# Calculated values of transverse speed of sound, minimum optical phonon frequency, density and lattice parameter a for a set of crystals of the Cu3Au type

The table below lists the transverse speed of sound, minimum optical phonon frequency, density and lattice parameter a of 19 crystals of the Cu3Au type, all calculated with r2SCAN in the unnamed plane-wave code.

```json
[
  {"crystal": "ScAl3", "transverse speed of sound (km/s)": 5.05, "min. optical phonon at Γ (cm⁻¹)": 243, "density (g/cm³)": 3.07, "a (Å)": 4.09},
  {"crystal": "Ni3Pt", "transverse speed of sound (km/s)": 2.69, "min. optical phonon at Γ (cm⁻¹)": 153, "density (g/cm³)": 12.95, "a (Å)": 3.62},
  {"crystal": "AlPt3", "transverse speed of sound (km/s)": 2.42, "min. optical phonon at Γ (cm⁻¹)": 99, "density (g/cm³)": 17.28, "a (Å)": 3.89},
  {"crystal": "LaIn3", "transverse speed of sound (km/s)": 2.04, "min. optical phonon at Γ (cm⁻¹)": 68, "density (g/cm³)": 7.41, "a (Å)": 4.77},
  {"crystal": "AgMo3", "transverse speed of sound (km/s)": 2.99, "min. optical phonon at Γ (cm⁻¹)": 158, "density (g/cm³)": 10.47, "a (Å)": 3.97},
  {"crystal": "Cu3Pt", "transverse speed of sound (km/s)": 2.20, "min. optical phonon at Γ (cm⁻¹)": 138, "density (g/cm³)": 12.80, "a (Å)": 3.68},
  {"crystal": "NbPt3", "transverse speed of sound (km/s)": 2.08, "min. optical phonon at Γ (cm⁻¹)": 101, "density (g/cm³)": 17.94, "a (Å)": 3.97},
  {"crystal": "InPt3", "transverse speed of sound (km/s)": 1.98, "min. optical phonon at Γ (cm⁻¹)": 99, "density (g/cm³)": 17.98, "a (Å)": 4.01},
  {"crystal": "YPt3", "transverse speed of sound (km/s)": 2.19, "min. optical phonon at Γ (cm⁻¹)": 118, "density (g/cm³)": 16.29, "a (Å)": 4.10},
  {"crystal": "LiAl3", "transverse speed of sound (km/s)": 4.57, "min. optical phonon at Γ (cm⁻¹)": 225, "density (g/cm³)": 2.28, "a (Å)": 4.00},
  {"crystal": "ThPt3", "transverse speed of sound (km/s)": 1.58, "min. optical phonon at Γ (cm⁻¹)": 91, "density (g/cm³)": 18.10, "a (Å)": 4.22},
  {"crystal": "ThSn3", "transverse speed of sound (km/s)": 1.82, "min. optical phonon at Γ (cm⁻¹)": 72, "density (g/cm³)": 9.16, "a (Å)": 4.74},
  {"crystal": "VRh3", "transverse speed of sound (km/s)": 3.93, "min. optical phonon at Γ (cm⁻¹)": 130, "density (g/cm³)": 11.11, "a (Å)": 3.77},
  {"crystal": "LuGa3", "transverse speed of sound (km/s)": 2.24, "min. optical phonon at Γ (cm⁻¹)": 96, "density (g/cm³)": 8.83, "a (Å)": 4.17},
  {"crystal": "TiPt3", "transverse speed of sound (km/s)": 2.61, "min. optical phonon at Γ (cm⁻¹)": 100, "density (g/cm³)": 17.44, "a (Å)": 3.92},
  {"crystal": "LuIn3", "transverse speed of sound (km/s)": 1.74, "min. optical phonon at Γ (cm⁻¹)": 88, "density (g/cm³)": 9.09, "a (Å)": 4.56},
  {"crystal": "GaPt3", "transverse speed of sound (km/s)": 2.20, "min. optical phonon at Γ (cm⁻¹)": 89, "density (g/cm³)": 18.23, "a (Å)": 3.91},
  {"crystal": "Li3Cu", "transverse speed of sound (km/s)": 2.24, "min. optical phonon at Γ (cm⁻¹)": 188, "density (g/cm³)": 2.32, "a (Å)": 3.93},
  {"crystal": "ThRh3", "transverse speed of sound (km/s)": 2.46, "min. optical phonon at Γ (cm⁻¹)": 108, "density (g/cm³)": 13.00, "a (Å)": 4.10}
]
```

Crystals with a higher transverse speed of sound tend to have a higher minimum optical phonon frequency as well, though not in every case. An example that goes the other way: the transverse speed of sound of TiPt3 (2.61 km/s) is higher than that of Cu3Pt (2.20 km/s), and still TiPt3 has a lower minimum optical phonon frequency, 100 cm⁻¹ compared with 138 cm⁻¹. If you sort by transverse speed of sound, ScAl3 comes out on top with 5.05 km/s, while ThPt3 sits at the bottom with 1.58 km/s. Similar transverse speed of sound does not guarantee similar minimum optical phonon frequency: GaPt3 has 2.20 km/s and 89 cm⁻¹, while Li3Cu has 2.24 km/s and 188 cm⁻¹. Grouping the rows helps here: the crystals that contain aluminium, 3 in all, have a mean transverse speed of sound of 4.01 km/s, and the others have a mean of 2.31 km/s.